Crystals of the CsCl type compared by elastic constant C44 and Fermi velocity

For 10 crystals of the CsCl type, the elastic constant C44 and Fermi velocity below were calculated with r2SCAN in GPAW. The column for mean atomic mass is derived from the formula alone.

```
crystal  C44 (GPa)  mean Fermi velocity (×10⁵ m/s)  mean atomic mass (u)
LiHg          29.1                            12.4                103.77
CdPd          69.1                             8.4                109.41
ZnIr         127.8                             5.0                128.80
NaCd          18.6                            10.3                 67.70
YIn           47.9                             4.8                101.86
LiAg          32.3                            10.8                 57.41
GaAg           0.1                            12.1                 88.80
LaIn          40.3                             4.1                126.86
LuZn          63.2                             5.4                120.17
GaPd          43.1                             9.2                 88.07
```

- The elastic constant C44 is highest for ZnIr (127.8 GPa) and lowest for GaAg (0.1 GPa).
- As a rule, a higher elastic constant C44 goes with a lower Fermi velocity in this table.
- Compare CdPd and LaIn: the elastic constant C44 is 69.1 GPa against 40.3 GPa, the Fermi velocity 8.4 ×10⁵ m/s against 4.1 ×10⁵ m/s, so CdPd combines a higher elastic constant C44 with a Fermi velocity that is higher.